Density of states near the Fermi level, Fermi velocity and volume per atom for a set of crystals of space group I4/mmm that contain indium

The following table gathers 10 crystals of space group I4/mmm that contain indium, together with their density of states near the Fermi level, Fermi velocity and volume per atom as calculated at the r2SCAN level in VASP.

| crystal | DOS within 0.2 eV of the Fermi level (states/eV per atom) | mean Fermi velocity (×10⁵ m/s) | volume per atom (Å³) |
|---|---|---|---|
| Cr2In | 0.78 | 3.38 | 14.331 |
| V2In | 0.64 | 3.80 | 15.919 |
| Li3In | 0.36 | 7.36 | 18.538 |
| NaIn2 | 0.31 | 9.44 | 26.016 |
| MgIn2 | 0.42 | 11.65 | 23.832 |
| In2Pd | 0.23 | 11.87 | 19.814 |
| InAu2 | 0.31 | 12.01 | 19.405 |
| In3Sn | 0.42 | 12.40 | 26.660 |
| InCu2 | 0.21 | 12.54 | 14.781 |
| Zn3In | 0.28 | 15.97 | 17.192 |

The volume per atom ranges from 14.331 Å³ for Cr2In up to 26.660 Å³ for In3Sn. If you compare the volume per atom with the Fermi velocity, you will not find a consistent pattern in this table.